Crystals of space group P3m1 that contain selenium and their density, band gap and lattice parameter a

Listed here are 6 crystals of space group P3m1 that contain selenium with their density, band gap and lattice parameter a, calculated with LAK in VASP 6.6.1. The mean atomic mass is not a calculated result. It follows from the formula.

| crystal | density (g/cm³) | band gap (eV) | a (Å) | mean atomic mass (u) |
|---|---|---|---|---|
| Mn2TeSe | 4.33 | 0.93 | 4.4041 | 79.11 |
| Zn3CdSe2S2 | 4.67 | 2.06 | 4.0486 | 66.33 |
| Zn2TeSe | 5.21 | 1.16 | 4.2229 | 84.33 |
| Cd2TeSe | 5.28 | 0.74 | 4.5700 | 107.85 |
| CdHg2Se3 | 6.67 | 0.00 | 4.4504 | 125.08 |
| Hg2TeSe | 7.25 | 0.00 | 4.6112 | 151.94 |

The band gap tends to be smaller in crystals whose mean atomic mass is higher. The tendency does not hold for Zn2TeSe and Mn2TeSe. Although the mean atomic mass of Zn2TeSe is higher (84.33 u against 79.11 u), its band gap is larger (1.16 eV against 0.93 eV). Replacing one element by the next in its group lowers the band gap each time: Zn2TeSe 1.16 eV, Cd2TeSe 0.74 eV, Hg2TeSe 0.00 eV.